This table gives calculated elastic constant C13, mean nearest-neighbour distance and elastic constant C11 of 17 crystals of space group R-3m. The calculations were done with PET-OMat-S in UPET. Whether every crystal listed here can actually be made is not settled by these calculations. Some of them are known only on paper.

```
crystal      C13 (GPa)  mean nearest-neighbour distance (Å)  C11 (GPa)
Rb4CrPtF12       10.95                               2.1757      24.49
Cd2SbBr          23.09                               3.0177      35.90
Fe2SbBr          27.42                               2.6393      51.97
MoSn3S8          15.83                               2.5192      57.86
CdPbTe2          31.54                               3.1295      58.94
NiMoGe4          88.76                               2.5002     139.37
TaNb            149.37                               2.8586     150.14
NbCu             94.42                               2.7812     156.01
Zr2FeCu3         82.83                               2.6104     176.28
SnC              28.17                               1.8956     206.43
CoRuMo4         181.90                               2.4899     208.86
FeNiSi4         109.21                               2.3158     209.80
Ga2NiPt4Re      149.70                               2.6200     249.88
Al2Co3Cu3        73.53                               2.4331     266.14
TiNb3Al4Ru8     149.70                               2.6488     358.26
Ru4Mo3          162.98                               2.7285     426.19
Ta4CrC5         179.97                               2.1921     515.44
```

No crystal in the table exceeds the elastic constant C13 of CoRuMo4, 181.90 GPa, and none falls below that of Rb4CrPtF12, 10.95 GPa. Most crystals with a higher elastic constant C13 also have a higher elastic constant C11, with some exceptions. The trend does not always hold. TaNb has a higher elastic constant C13 than Al2Co3Cu3 (149.37 GPa against 73.53 GPa), yet its elastic constant C11 is lower: 150.14 GPa compared with 266.14 GPa. Averaged over the 3 crystals that contain ruthenium, the elastic constant C13 is 164.86 GPa. For the remaining crystals it is 76.06 GPa.